For 6 crystals of space group Fm-3m that contain iridium, the lattice parameter a and formation energy were calculated with SevenNet-0, using SevenNet. The results are given in the table below.

```
crystal    a (Å)  formation energy (eV/atom)
HfFeIr6    7.788                       −0.36
HfTiIr6    7.850                       −0.75
HfNbIr6    7.887                       −0.70
HfTaIr6    7.889                       −0.75
HfVIr6     7.818                       −0.59
Ba2CaIrO6  8.465                       −2.16
```

In most cases, the crystals with a higher formation energy are those with a smaller lattice parameter a. One exception concerns HfNbIr6 and HfTiIr6. The formation energy is higher for HfNbIr6 (−0.70 eV/atom) than for HfTiIr6 (−0.75 eV/atom), while the lattice parameter a of HfNbIr6, at 7.887 Å, is larger than that of HfTiIr6, at 7.850 Å. The lattice parameter a is largest for Ba2CaIrO6, at 8.465 Å, and smallest for HfFeIr6, at 7.788 Å.